This section reports density, mean nearest-neighbour distance and maximum zone-centre phonon frequency without LO shift of 9 crystals with the rock-salt structure, computed with TPSS in VASP 6.6.1. Mean atomic masses in the table are derived from the formulae, not from the calculations.

\begin{tabular}{lrrrr}
\hline
crystal & mean atomic mass (u) & density (g/cm³) & mean nearest-neighbour distance (Å) & max. phonon at Γ, no LO shift (cm⁻¹) \\
\hline
HfGe & 126 & 10.723 & 2.6890 & 230.06 \\
PbS & 120 & 7.445 & 2.9882 & 80.17 \\
HfC & 95 & 12.662 & 2.3203 & 440.22 \\
CeS & 86 & 6.296 & 2.8316 & 287.51 \\
CdS & 72 & 5.825 & 2.7409 & 138.90 \\
InN & 64 & 8.313 & 2.3433 & 289.20 \\
ZrN & 53 & 7.219 & 2.2959 & 496.44 \\
VN & 32 & 6.208 & 2.0556 & 416.99 \\
TiN & 31 & 5.366 & 2.1233 & 542.23 \\
\hline
\end{tabular}

Crystals with a higher maximum zone-centre phonon frequency without LO shift tend to have a smaller mean nearest-neighbour distance, though not in every case. A counterexample is ZrN against VN: its maximum zone-centre phonon frequency without LO shift is higher (496.44 cm⁻¹ against 416.99 cm⁻¹), but its mean nearest-neighbour distance of 2.2959 Å is larger than the 2.0556 Å of VN. In this table the mean nearest-neighbour distance is largest for PbS and smallest for VN, with values of 2.9882 Å and 2.0556 Å.